### Calculated mean nearest-neighbour distance and density: crystals of space group P3m1

Calculations with MACE-MPA-0 in MACE 0.3.16 gave mean nearest-neighbour distance and density for 11 crystals of space group P3m1. The table collects the results. Mean atomic masses come from the chemical formula alone.

```
crystal     mean atomic mass (u)  mean nearest-neighbour distance (Å)  density (g/cm³)
SiGe5Sn2                    78.6                               2.5201              5.1
In4B2Sb5N                   92.0                               2.5071              6.3
Co8Ni3Ir3                   87.4                               2.4927             12.1
Si2Ge3Pb                    80.2                               2.4705              5.4
TiSnPbC                     96.4                               2.4193              7.5
Ga2InBAs4                   70.6                               2.3785              5.1
HfNb3Al2C2                  66.9                               2.3763              7.3
In2CO                       64.4                               2.1870              6.4
YScO3                       36.4                               2.1693              4.8
Al2In2AsN3                  50.1                               2.0386              5.2
Zn3CdO4                     46.6                               2.0203              5.7
```

The mean nearest-neighbour distance is largest for SiGe5Sn2 (2.5201 Å). It is smallest for Zn3CdO4 (2.0203 Å). In most pairs of crystals, the one with the higher mean atomic mass also has the larger mean nearest-neighbour distance. The tendency fails for TiSnPbC and SiGe5Sn2. The mean atomic mass is 96.4 u for TiSnPbC and 78.6 u for SiGe5Sn2. The mean nearest-neighbour distance is 2.4193 Å for TiSnPbC and 2.5201 Å for SiGe5Sn2, so that of TiSnPbC is smaller.